For 15 point defects in crystals that contain sulfur I calculated change in volume per atom and gap between filled and empty levels with HSE06. The runs were done in the unnamed plane-wave code, and the results are in the table.

| crystal | crystal structure | defect | change in volume (%) | gap between filled and empty levels (eV) |
|---|---|---|---|---|
| BaBBiS4 | P-1 | In-doped, cell of 42 atoms | 2.854 | 2.520 |
| NbTl3S4 | I-43m | 8.33% Hg | −1.354 | 0.776 |
| In4CdP4S | R3m | Ge-doped, cell of 40 atoms | −0.474 | 0.000 |
| CuInS2 | I-42d | 25% Mo | 3.764 | 0.000 |
| AgCSN | Pnnm | 12.5% Se | 1.352 | 3.336 |
| AgGaS2 | I-42d | 25% In | 3.387 | 2.015 |
| Sn3Pb3Se5S | P3m1 | Sb-doped, cell of 48 atoms | 1.409 | 0.000 |
| AlAgS2 | P3m1 | 25% Se | 4.044 | 2.151 |
| AlGaCu2S4 | I-42m | 6.25% Zn | 1.019 | 0.000 |
| CdAg2SnSeS3 | Cm | 8.33% Cl | 1.469 | 0.000 |
| Sc2S3 | Fddd | Ti-doped, cell of 40 atoms | −0.633 | 1.382 |
| GeS2 | I-42d | Te-doped, cell of 48 atoms | 1.676 | 3.043 |
| Bi2S3O12 | C2/c | Ti-doped, cell of 34 atoms | 0.075 | 3.302 |
| Mg2ZnSe2S | Cmc2_1 | Cd-doped, cell of 48 atoms | 0.983 | 3.437 |
| PtS | P4_2/mmc | Al-doped, cell of 32 atoms | −0.049 | 0.000 |

Change in volume per atom ranges from −1.354 % for NbTl3S4 with 8.33% Hg to 4.044 % for AlAgS2 with 25% Se. Knowing the change in volume per atom of a crystal here tells you little about its gap between filled and empty levels. 4 of the crystals contain silver. Their mean change in volume per atom is 2.563 %, compared with 0.843 % for the rest.